## Results for crystals that contain fluorine: band gaps

This table gives the band gaps for 11 crystals that contain fluorine. The values come from calculations with PBE0, done in the unnamed plane-wave code. These calculations start from structures relaxed with PBEsol. Unlike the other columns, the mean atomic mass comes from the formula alone.

```
crystal,band gap (eV),mean atomic mass (u)
KNaNiF4 (I4mm),7.127,28.1
AsH4F (P6_3mc),6.731,16.3
H4NF (P6_3mc),8.650,6.2
PH4F (P6_3mc),7.070,9.0
KNaFeF4 (I4mm),3.965,27.7
FeSO4F (C2/c),4.171,24.4
KNaMnF4 (I4mm),5.006,27.6
LaLuF6 (P2/m),9.921,53.5
LuYF6 (P2/m),10.377,47.2
Cs2InTlF6 (Fm-3m),5.842,69.9
Cs2InAgF6 (Fm-3m),4.794,60.2
```

The band gap does not follow the mean atomic mass in any clear way in this table. KNaNiF4 and KNaFeF4 are close in mean atomic mass (28.1 u, 27.7 u). They differ clearly in band gap (7.127 eV, 3.965 eV). At the top of the range in band gap stands LuYF6, with 10.377 eV. At the bottom stands KNaFeF4, with 3.965 eV.